We calculate the minimum optical phonon frequency and density of 9 crystals of space group I4/mmm with PBEsol, using Quantum ESPRESSO, and collect the results in the table below.

```
crystal  min. optical phonon at Γ (cm⁻¹)  density (g/cm³)
AlTc2                              269.5             8.97
SrC2                               194.6             3.35
MgC2                               169.5             2.23
BaRh2P2                             83.9             7.00
BaS2                                46.8             4.05
V2TlS2                              44.9             6.75
TlCu2S2                             38.3             7.21
Sr2ZrO4                            −49.8             5.16
Li3AsO4                           −208.8             3.98
```

The density and the minimum optical phonon frequency show no clear relation in this table. The density ranges from 2.23 g/cm³ for MgC2 to 8.97 g/cm³ for AlTc2. The minimum optical phonon frequency separates BaS2 (46.8 cm⁻¹) clearly from Li3AsO4 (−208.8 cm⁻¹), even though their values of density are nearly equal at 4.05 g/cm³ and 3.98 g/cm³.

Negative entries in the table denote imaginary phonon frequencies, which show that the structure is not stable in this form.